# Results for crystals of space group Fm-3m: Fermi velocity and degree of spin polarisation near the Fermi level

We calculated Fermi velocity and degree of spin polarisation near the Fermi level for 10 crystals of space group Fm-3m. The method was PBEsol and the program was GPAW. The results are collected in the table below. One column needs no calculation at all. The mean atomic mass comes straight from the chemical formula.

| crystal | mean atomic mass (u) | mean Fermi velocity (×10⁵ m/s) | degree of spin polarisation (%) |
|---|---|---|---|
| NbFe3 | 65.1 | 3.36 | 2.58 |
| TaFe3 | 87.1 | 3.28 | 3.25 |
| CoW3 | 152.6 | 2.54 | 11.40 |
| GaRu3 | 93.2 | 2.29 | 13.48 |
| Fe3Pb | 93.7 | 3.31 | 42.20 |
| Ag3Mo | 104.9 | 1.73 | 52.87 |
| Fe3Ni | 56.6 | 2.06 | 59.81 |
| AlCo3 | 50.9 | 2.19 | 63.56 |
| Fe3Pd | 68.5 | 2.48 | 68.91 |
| CoCu3 | 62.4 | 1.62 | 75.70 |

Of all the crystals here, CoCu3 has the highest degree of spin polarisation near the Fermi level, with 75.70 %. The lowest degree of spin polarisation near the Fermi level is found for NbFe3, with 2.58 %. For most crystals here, the degree of spin polarisation near the Fermi level and the Fermi velocity change in opposite directions. A higher degree of spin polarisation near the Fermi level usually comes with a lower Fermi velocity. Fe3Pd and Ag3Mo go against this tendency. Fe3Pd has the higher degree of spin polarisation near the Fermi level of the two (68.91 % and 52.87 %), but its Fermi velocity of 2.48 ×10⁵ m/s is higher than that of Ag3Mo, which is 1.73 ×10⁵ m/s. Fe3Pb and CoW3 also go against the tendency. With 42.20 %, the degree of spin polarisation near the Fermi level of Fe3Pb is higher than the 11.40 % of CoW3. Its Fermi velocity, however, is higher, at 3.31 ×10⁵ m/s compared with 2.54 ×10⁵ m/s.